### Computed mean nearest-neighbour distance, interlayer binding energy and layer spacing for sheets that contain tellurium

The table lists the mean nearest-neighbour distance, interlayer binding energy and layer spacing of 11 sheets that contain tellurium, calculated with PBE+D3(BJ) in VASP 6.6.1.

\begin{tabular}{lrrrr}
\hline
crystal & form & mean nearest-neighbour distance (Å) & binding energy of the two layers (J/m²) & layer spacing (Å) \\
\hline
Sb2Te2Se & turned 180°, Te over Se & 2.947 & 0.2356 & 10.9089 \\
ZrTe2 & parallel, Te over Zr & 2.894 & 0.4395 & 6.8872 \\
Sb2TeSeS & parallel, Te over S & 2.854 & 0.2351 & 10.4672 \\
InSbTeSe2 & parallel, Te over In & 2.850 & 0.3824 & 9.6758 \\
ScSbTeSe2 & parallel, Te over Sb & 2.803 & 0.3819 & 9.8210 \\
ZrTeSe & turned 180°, Te over Zr & 2.768 & 0.4138 & 6.6822 \\
TiTe2 & turned 180°, Te over a deeper Te & 2.754 & 0.5435 & 6.6434 \\
MoTe2 & turned 180°, Te over Mo & 2.718 & 0.5882 & 6.8553 \\
HfTeS & parallel, Te over S & 2.649 & 0.2776 & 6.8752 \\
WTeS & parallel, S over Te & 2.525 & 0.3924 & 7.0940 \\
Ga2TeSe & parallel, Te over Se & 2.513 & 0.1940 & 8.8532 \\
\hline
\end{tabular}

The layer spacing is usually smaller where the interlayer binding energy is higher. Exceptions exist. One is Sb2Te2Se, whose interlayer binding energy of 0.2356 J/m² is higher than the 0.1940 J/m² of Ga2TeSe, while its layer spacing of 10.9089 Å is larger than the 8.8532 Å of Ga2TeSe.

The same kind of exception is seen for InSbTeSe2 relative to HfTeS. The interlayer binding energy of InSbTeSe2 is higher at 0.3824 J/m² versus 0.2776 J/m², yet its layer spacing of 9.6758 Å is larger than the 6.8752 Å found for HfTeS. Of all entries, MoTe2 has the highest interlayer binding energy, at 0.5882 J/m², and Ga2TeSe the lowest interlayer binding energy, at 0.1940 J/m².